Effective electron masses for a set of crystals that contain zinc

The 8 crystals that contain zinc in the table are listed with their effective electron masses. These were obtained from calculations with mBJ in VASP. The geometries come from an earlier relaxation with PBE. The mean atomic mass requires no calculation beyond the formula.

```json
[
  {"crystal": "Zn5BeO6", "structure": "P31m", "mean atomic mass (u)": 35.99, "electron mass (mₑ)": 0.37},
  {"crystal": "Zn2Cd5HgSe8", "structure": "P3m1", "mean atomic mass (u)": 95.32, "electron mass (mₑ)": 0.17},
  {"crystal": "Zn2PbO4", "structure": "spinel", "mean atomic mass (u)": 57.42, "electron mass (mₑ)": 0.25},
  {"crystal": "MgZnGe2O6", "structure": "R3", "mean atomic mass (u)": 33.09, "electron mass (mₑ)": 0.38},
  {"crystal": "ZnCdHgSe3", "structure": "P3m1", "mean atomic mass (u)": 102.55, "electron mass (mₑ)": 0.12},
  {"crystal": "LiZnP", "structure": "half-Heusler", "mean atomic mass (u)": 34.43, "electron mass (mₑ)": 0.34},
  {"crystal": "Zn6Hg2SeS7", "structure": "P3m1", "mean atomic mass (u)": 68.55, "electron mass (mₑ)": 0.26},
  {"crystal": "Mg2Zn3Te4Se", "structure": "R3m", "mean atomic mass (u)": 83.41, "electron mass (mₑ)": 0.23}
]
```

Crystals with a larger effective electron mass mostly have a lower mean atomic mass. Compare Zn5BeO6 with LiZnP: the effective electron mass is 0.37 mₑ and 0.34 mₑ, so Zn5BeO6 has the larger effective electron mass. The mean atomic mass of Zn5BeO6 (35.99 u) is nevertheless higher than that of LiZnP (34.43 u). The 4 crystals that contain selenium have a mean effective electron mass of 0.20 mₑ. The others have a mean of 0.34 mₑ.